Films that contain fluorine: ionisation energy, electron affinity and band gap

Here 15 films that contain fluorine are compared by their ionisation energy, electron affinity and band gap, each value calculated with PBEsol as implemented in SIESTA.

<table>
<tr><th>crystal</th><th>crystal structure</th><th>film</th><th>ionisation energy (eV)</th><th>electron affinity (eV)</th><th>band gap (eV)</th></tr>
<tr><td>MgF2(100)</td><td>rutile</td><td>4.6 Å</td><td>9.0</td><td>2.63</td><td>6.3</td></tr>
<tr><td>NaF(001)</td><td>rock salt</td><td>9.3 Å</td><td>6.7</td><td>0.61</td><td>6.1</td></tr>
<tr><td>CaF2(010)</td><td>Pmc2_1</td><td>12.5 Å</td><td>7.7</td><td>1.93</td><td>5.8</td></tr>
<tr><td>SrF2(311)</td><td>fluorite</td><td>8.8 Å</td><td>6.2</td><td>0.64</td><td>5.5</td></tr>
<tr><td>CsNbF6(11-20)</td><td>R-3</td><td>12.0 Å</td><td>9.3</td><td>3.94</td><td>5.3</td></tr>
<tr><td>Na2ClF(110)</td><td>P4/mmm</td><td>8.0 Å</td><td>6.6</td><td>1.33</td><td>5.2</td></tr>
<tr><td>MgZnF4(100)</td><td>P-42_1m</td><td>7.1 Å</td><td>8.6</td><td>3.77</td><td>4.8</td></tr>
<tr><td>BaSrI2F2(11-20)</td><td>R-3m</td><td>6.4 Å</td><td>5.1</td><td>1.79</td><td>3.3</td></tr>
<tr><td>CdF2(110)</td><td>fluorite</td><td>7.7 Å</td><td>7.3</td><td>4.53</td><td>2.8</td></tr>
<tr><td>AgHF2(11-20)</td><td>R-3m</td><td>9.2 Å</td><td>5.8</td><td>3.94</td><td>1.8</td></tr>
<tr><td>ZnCdPF(11-20)</td><td>P-6m2</td><td>4.0 Å</td><td>5.4</td><td>3.80</td><td>1.6</td></tr>
<tr><td>YTeF(11-20)</td><td>R-3m</td><td>8.2 Å</td><td>4.5</td><td>3.41</td><td>1.0</td></tr>
<tr><td>Si4F(111)</td><td>–</td><td>13 Å, H-capped, F at the surface</td><td>6.5</td><td>5.76</td><td>0.7</td></tr>
<tr><td>Cs2NF(100)</td><td>–</td><td>7 Å, Cs at the surface</td><td>3.7</td><td>3.08</td><td>0.6</td></tr>
<tr><td>MgFeF4(100)</td><td>Cmmm</td><td>6.7 Å</td><td>5.6</td><td>5.43</td><td>0.2</td></tr>
</table>

Band gap and ionisation energy tend to move together here, a larger band gap mostly coming with a higher ionisation energy. BaSrI2F2(11-20) runs against this trend. Its band gap is larger than that of Si4F(111) (3.3 eV against 0.7 eV), yet its ionisation energy is lower (5.1 eV against 6.5 eV).